This table gives formation energy, mean nearest-neighbour distance and density of states near the Fermi level for 15 crystals of space group C2/m. They were computed in VASP at the r2SCAN level.

| crystal | formation energy (eV/atom) | mean nearest-neighbour distance (Å) | DOS within 0.2 eV of the Fermi level (states/eV per atom) |
|---|---|---|---|
| Ta2I | 0.492 | 2.7317 | 0.81 |
| CuAg | 0.103 | 2.5837 | 0.28 |
| VWGe4 | 0.004 | 2.6534 | 0.36 |
| W3Mo2 | −0.002 | 2.7389 | 0.47 |
| Cu3BiTe4 | −0.014 | 2.6987 | 0.39 |
| Ti2Mo3 | −0.073 | 2.6884 | 0.99 |
| HfNbRe2 | −0.187 | 2.7431 | 0.50 |
| CaCu2Sn2 | −0.340 | 2.6719 | 0.35 |
| ZrTa3C4 | −0.824 | 2.2372 | 0.28 |
| HfTa2NbC4 | −0.858 | 2.2369 | 0.29 |
| HfTa3C4 | −0.865 | 2.2370 | 0.27 |
| Hf3P4 | −1.146 | 2.5731 | 0.16 |
| ZrNb4N5 | −1.339 | 2.1867 | 0.38 |
| TiRuBi2O6 | −1.584 | 2.0337 | 0.29 |
| ZrTi2TaN4 | −1.726 | 2.1345 | 0.40 |

The mean nearest-neighbour distance and the formation energy tend to rise together: a larger mean nearest-neighbour distance usually goes with a higher formation energy. The tendency does not hold for HfNbRe2 and CuAg. Although the mean nearest-neighbour distance of HfNbRe2, 2.7431 Å, is larger than that of CuAg, 2.5837 Å, its formation energy of −0.187 eV/atom is lower than the 0.103 eV/atom of CuAg. At nearly equal mean nearest-neighbour distance, 2.5837 Å for CuAg and 2.5731 Å for Hf3P4, the two crystals differ clearly in formation energy, with 0.103 eV/atom and −1.146 eV/atom.